# Films that contain germanium and their surface energy and density of states near the Fermi level

This table covers 16 films that contain germanium. It gives their surface energy and density of states near the Fermi level, calculated with PBEsol. The program was VASP 6.6.1.

| crystal | crystal structure | film | surface energy (J/m²) | DOS within 0.2 eV of the Fermi level (states/eV per atom) |
|---|---|---|---|---|
| NbWSi2Ge2(010) | Cm | 8.2 Å | 2.48 | 0.60 |
| Hf3Ge2(100) | P4/mbm | 7.1 Å | 2.39 | 1.08 |
| W3Si4Ge2(100) | Fmm2 | 9.2 Å | 2.31 | 0.58 |
| Ta3Si2Ge4(001) | C222 | 6.7 Å | 2.03 | 0.98 |
| NiGe(100) | Pnma | 10.6 Å | 2.02 | 0.45 |
| TaGe2(0001) | P6_222 | 11.2 Å | 2.02 | 0.71 |
| PtGe2(100) | Pnnm | 11.6 Å | 1.70 | 0.51 |
| Pt2SiGe(010) | P2_1/m | 5.5 Å | 1.52 | 0.45 |
| Si2GeSnC2(100) | I-4m2 | 6.9 Å | 1.34 | 0.23 |
| NiPtGe2(010) | P2_1/c | 5.9 Å | 1.16 | 0.39 |
| Al2Ga2PdGe(11-20) | R3m | 6.4 Å | 0.93 | 0.40 |
| SiGe2Pb(11-20) | R3m | 10.4 Å | 0.69 | 0.31 |
| Si3Ge2C(11-20) | P3m1 | 9.1 Å | 0.65 | 0.16 |
| GeP3(10-11) | R-3m | 10.3 Å | 0.56 | 0.27 |
| MgGeAsP(11-20) | R3m | 6.0 Å | 0.47 | 0.54 |
| Ge3Sn4(001) | C2/m | 18.4 Å | 0.41 | 0.47 |

There is a positive tendency. Where the surface energy is higher, the density of states near the Fermi level is mostly higher too. Compare Si2GeSnC2(100) and Ge3Sn4(001). The surface energy of Si2GeSnC2(100) is higher: 1.34 J/m² against 0.41 J/m². But its density of states near the Fermi level is lower: 0.23 states/eV per atom against 0.47 states/eV per atom. The density of states near the Fermi level ranges from 0.16 states/eV per atom for Si3Ge2C(11-20) to 1.08 states/eV per atom for Hf3Ge2(100).